# Surface energy and band gap in films with (11-20) faces

I ran PBEsol calculations in Quantum ESPRESSO on 17 films with (11-20) faces to get their surface energy and band gap. The table gives the results.

```json
[
  {"crystal": "Cu3Au(11-20)", "crystal structure": "R-3m", "film": "6.7 Å", "surface energy (J/m²)": 1.45, "band gap (eV)": 0.00},
  {"crystal": "Al3Co(11-20)", "crystal structure": "R-3m", "film": "5.6 Å", "surface energy (J/m²)": 1.57, "band gap (eV)": 0.00},
  {"crystal": "CoCu(11-20)", "crystal structure": "WC type", "film": "8.6 Å", "surface energy (J/m²)": 2.35, "band gap (eV)": 0.00},
  {"crystal": "SnPb4Te3S2(11-20)", "crystal structure": "R-3m", "film": "6.6 Å", "surface energy (J/m²)": 0.49, "band gap (eV)": 0.00},
  {"crystal": "CoNi2Si6(11-20)", "crystal structure": "P-3m1", "film": "5.7 Å", "surface energy (J/m²)": 1.75, "band gap (eV)": 0.00},
  {"crystal": "V2CO(11-20)", "crystal structure": "R-3m", "film": "5.9 Å", "surface energy (J/m²)": 2.57, "band gap (eV)": 0.00},
  {"crystal": "Ag3Au(11-20)", "crystal structure": "R-3m", "film": "7.2 Å", "surface energy (J/m²)": 1.21, "band gap (eV)": 0.00},
  {"crystal": "Al3CoCu(11-20)", "crystal structure": "P3m1", "film": "6.1 Å", "surface energy (J/m²)": 1.79, "band gap (eV)": 0.00},
  {"crystal": "Li5Mg(11-20)", "crystal structure": "P-6m2", "film": "7.7 Å", "surface energy (J/m²)": 0.57, "band gap (eV)": 0.00},
  {"crystal": "CoNiSi2Ge2(11-20)", "crystal structure": "R-3m", "film": "7.7 Å", "surface energy (J/m²)": 1.43, "band gap (eV)": 0.00},
  {"crystal": "Zr2AlC(11-20)", "crystal structure": "P6_3/mmc", "film": "4.9 Å", "surface energy (J/m²)": 2.23, "band gap (eV)": 0.00},
  {"crystal": "MgCdSe2(11-20)", "crystal structure": "R-3m", "film": "7.9 Å", "surface energy (J/m²)": 0.61, "band gap (eV)": 0.55},
  {"crystal": "CaIn2P2(11-20)", "crystal structure": "P6_3/mmc", "film": "4.0 Å", "surface energy (J/m²)": 0.71, "band gap (eV)": 0.64},
  {"crystal": "Cd2AsCl(11-20)", "crystal structure": "P3m1", "film": "8.9 Å", "surface energy (J/m²)": 0.14, "band gap (eV)": 0.70},
  {"crystal": "Cd2PI(11-20)", "crystal structure": "P3m1", "film": "4.3 Å", "surface energy (J/m²)": 0.21, "band gap (eV)": 2.26},
  {"crystal": "MgZnSeS(11-20)", "crystal structure": "R3m", "film": "10.0 Å", "surface energy (J/m²)": 0.47, "band gap (eV)": 2.27},
  {"crystal": "Ca2BrCl3(11-20)", "crystal structure": "P-6m2", "film": "11.8 Å", "surface energy (J/m²)": 0.12, "band gap (eV)": 4.16}
]
```

- There is a tendency for the surface energy to be lower in crystals whose band gap is larger, but it does not hold for every pair.
- Compare CaIn2P2(11-20) with SnPb4Te3S2(11-20): the first has the larger band gap (0.64 eV against 0.00 eV) and still the higher surface energy (0.71 J/m² against 0.49 J/m²).
- In this set the surface energy is lowest for Ca2BrCl3(11-20) (0.12 J/m²) and highest for V2CO(11-20) (2.57 J/m²).
- Mean surface energy: 0.32 J/m² over the 3 crystals that contain cadmium, 1.34 J/m² over the rest.